### Point defects in crystals that contain oxygen: maximum atomic spin moment and gap between filled and empty levels

Below are 6 point defects in crystals that contain oxygen with their maximum atomic spin moment and gap between filled and empty levels. Each value was calculated in CP2K with PBEsol. Structure relaxation was done with r2SCAN prior to the calculations listed here.

```json
[
  {"crystal": "YNbO4", "crystal structure": "C2/c", "defect": "12.5% N", "max. spin moment of an atom (μB)": 0.8, "gap between filled and empty levels (eV)": 0.410},
  {"crystal": "HfO2", "crystal structure": "P2_1/c", "defect": "25% Cd", "max. spin moment of an atom (μB)": 0.5, "gap between filled and empty levels (eV)": 0.000},
  {"crystal": "Y2TaNbO8", "crystal structure": "C2", "defect": "P-doped, cell of 24 atoms", "max. spin moment of an atom (μB)": 0.7, "gap between filled and empty levels (eV)": 0.433},
  {"crystal": "TaNbO5", "crystal structure": "Immm", "defect": "O vacancy (next to 2 Nb), cell of 27 atoms", "max. spin moment of an atom (μB)": 0.0, "gap between filled and empty levels (eV)": 0.000},
  {"crystal": "NbGaO4", "crystal structure": "C2/m", "defect": "Pb-doped, cell of 36 atoms", "max. spin moment of an atom (μB)": 0.5, "gap between filled and empty levels (eV)": 0.286},
  {"crystal": "CO2", "crystal structure": "P4_12_12", "defect": "Li interstitial, cell of 25 atoms", "max. spin moment of an atom (μB)": 0.4, "gap between filled and empty levels (eV)": 0.016}
]
```

Sorting by maximum atomic spin moment roughly sorts by gap between filled and empty levels too. Crystals with a larger maximum atomic spin moment mostly have a larger gap between filled and empty levels. The trend does not hold for HfO2 with 25% Cd and the Li interstitial in CO2. Maximum atomic spin moment: 0.5 μB for HfO2 with 25% Cd, 0.4 μB for the Li interstitial in CO2. Gap between filled and empty levels: 0.000 eV for HfO2 with 25% Cd, 0.016 eV for the Li interstitial in CO2. So HfO2 with 25% Cd has the larger maximum atomic spin moment, but its gap between filled and empty levels is smaller.